The table below lists the effective hole mass and minimum direct gap of 13 crystals of three elements, as calculated with r2SCAN+rVV10 in VASP 6.6.1. All calculations were performed on structures previously relaxed with PBEsol. The mean atomic mass is determined by the formula alone and does not come from the calculations.

| crystal | hole mass (mₑ) | mean atomic mass (u) | minimum direct gap (eV) |
|---|---|---|---|
| InTlTe2 (I4/mcm) | 0.32 | 143.6 | 0.77 |
| TaNbN2 (Imm2) | 0.18 | 75.5 | 0.85 |
| SnSO (P2_13) | 1.38 | 55.6 | 0.68 |
| SnTeO4 (Cmmm) | 0.62 | 51.7 | 2.06 |
| Sr2SnO4 (I4/mmm) | 1.37 | 51.1 | 3.98 |
| ScInN2 (P3m1) | 0.42 | 46.9 | 2.15 |
| KAsS2 (R-3m) | 1.14 | 44.5 | 1.95 |
| LaAlO3 (Imma) | 1.56 | 42.8 | 4.36 |
| SrLiP (P-62m) | 0.33 | 41.8 | 1.63 |
| YAsO4 (I4_1/a) | 1.81 | 38.0 | 4.53 |
| HfTi3O8 (Cm) | 3.17 | 37.5 | 3.45 |
| Zr3Si3N8 (R3) | 1.53 | 33.6 | 2.89 |
| ScBN2 (Pmn2_1) | 0.46 | 20.9 | 1.13 |

- HfTi3O8 is found to have the largest effective hole mass in the table (3.17 mₑ), while TaNbN2 has the smallest (0.18 mₑ).
- A larger effective hole mass tends to go with a larger minimum direct gap in this table.
- An exception is found in SnSO and ScInN2: SnSO has the larger effective hole mass of the two (1.38 mₑ against 0.42 mₑ), yet its minimum direct gap is smaller than that of ScInN2 (0.68 eV against 2.15 eV).
- The 6 crystals that contain oxygen have a mean effective hole mass of 1.65 mₑ, the others one of 0.63 mₑ.